This table collects the calculated Debye temperature and Poisson's ratio of 8 crystals of space group Cm that contain oxygen. VASP serves for all calculations, which use PBEsol.

| crystal | elastic Debye temperature (K) | Poisson's ratio |
|---|---|---|
| CaMg2CdO4 | 376.53 | 0.37 |
| Ba2CuAgO3 | 212.08 | 0.34 |
| Y2SiGeO7 | 482.61 | 0.33 |
| NbAl2SbO8 | 591.54 | 0.32 |
| ScAlGaInO6 | 527.66 | 0.31 |
| MgSiO3 | 522.19 | 0.30 |
| AlGaIn2O6 | 454.03 | 0.30 |
| Cs2IBrO6 | 198.56 | 0.25 |

The Poisson's ratio and the Debye temperature show no clear relation in this table. We split the table into the 3 crystals that contain aluminium and the others. Their mean Debye temperature is 524.41 K and 358.39 K, respectively.